Distance to the site's neighbours and change in volume per atom for a set of point defects in crystals that contain carbon

Below are 13 point defects in crystals that contain carbon with their distance to the site's neighbours and change in volume per atom, all computed with PBE using CP2K.

\begin{tabular}{lrrrr}
\hline
crystal & crystal structure & defect & mean distance to neighbours (Å) & change in volume (\%) \\
\hline
LaC2 & I4/mmm & Ce-doped, cell of 24 atoms & 2.769 & -1.393 \\
TiTaSi2C4 & P3m1 & 12.5\% P & 1.855 & -0.503 \\
Zr2SeC & R-3m & Hf-doped, cell of 28 atoms & 2.292 & -0.273 \\
Si8Ge3C5 & P-4 & N-doped, cell of 32 atoms & 2.074 & -0.184 \\
LuNi2B2C & I4/mmm & 10\% N & 1.335 & -0.125 \\
Hf6TaC7 & C2/m & 7.14\% B & 2.339 & 0.820 \\
ZrSiC2 & P6\_3mc & Ga-doped, cell of 32 atoms & 2.112 & 1.266 \\
SnC & P6\_3mc & 25\% N & 2.222 & 1.653 \\
YNi2B2C & I4/mmm & 25\% Cu & 2.178 & 1.815 \\
Si3Ge2C & Imm2 & 16.7\% Ga, +1.6\% biaxial strain in the (001) plane & 2.249 & 2.107 \\
Hf3Al2WC2 & P3m1 & 12.5\% Si & 2.429 & 3.652 \\
Ti4CN3 & Pmmm & 8.33\% Cl & 2.380 & 4.078 \\
MoSi4C5 & R3m & 20\% N & 2.111 & 4.272 \\
\hline
\end{tabular}

A plot of change in volume per atom against distance to the site's neighbours for these crystals would show scatter rather than a trend. The change in volume per atom is largest for MoSi4C5 with 20% N (4.272 %) and smallest for Ce-doped LaC2 (−1.393 %).